Calculations with SCAN in VASP 6.6.1 were carried out for 15 crystals of space group R3m that contain oxygen. The table gives the resulting volume per atom and band gap.

```
crystal    volume per atom (Å³)  band gap (eV)
NaAsCO                    29.14           3.10
CsClO3                    19.04           5.90
KIO3                      17.20           2.52
NaGeNO                    17.11           0.69
KBrO3                     16.42           4.00
K2ZrAlBO6                 13.81           4.24
NaCNO                     13.51           4.95
BaTiO3                    13.04           2.65
NaNbO3                    12.70           2.71
LuGaO3                    12.58           1.85
Sc2O3                     12.28           3.40
LuAlO3                    11.26           4.38
AlInO3                    10.82           2.86
ScAlO3                    10.34           4.55
Al2O3                      8.97           5.07
```

For these crystals, knowing the volume per atom gives little indication of the band gap. The 5 crystals that contain aluminium have a mean volume per atom of 11.04 Å³, the remaining ones a mean of 16.30 Å³.

These results do not indicate whether every crystal listed can be prepared, and some are purely hypothetical.